Overview of the calculated volume per atom and electronic permittivity of crystals that contain sulfur

The volume per atom and electronic permittivity of 12 crystals that contain sulfur are listed in the table below. All values were calculated with r2SCAN in the unnamed plane-wave code.

| crystal | structure | volume per atom (Å³) | electronic relative permittivity |
|---|---|---|---|
| ZnCd3Se2S2 | Cmm2 | 25.45 | 6.0 |
| Al2Cu2S3O | Pm | 15.14 | 6.8 |
| Ga2S3 | Cc | 21.97 | 5.5 |
| LiGaSnS4 | I-4 | 23.45 | 4.9 |
| Zn3BeS4 | P-43m | 18.18 | 5.3 |
| Be2SeS | P-4m2 | 15.77 | 5.3 |
| MgZn3S4 | P-43m | 20.32 | 5.0 |
| LiGaS2 | I-42d | 19.98 | 4.6 |
| Li2S | antifluorite | 15.36 | 3.6 |
| Al2Ag2SeS3 | C2 | 22.01 | 5.5 |
| MgCd3Se2S2 | Cmm2 | 26.37 | 5.4 |
| ZnAg2SiS4 | Pmn2_1 | 20.77 | 5.8 |

Within this set, the volume per atom cannot be inferred from the electronic permittivity, as no clear trend connects the two. A similar electronic permittivity does not imply a similar volume per atom, as shown by Be2SeS (5.3, 15.77 Å³) and MgCd3Se2S2 (5.4, 26.37 Å³). Values of the volume per atom range from 15.14 Å³ for Al2Cu2S3O to 26.37 Å³ for MgCd3Se2S2.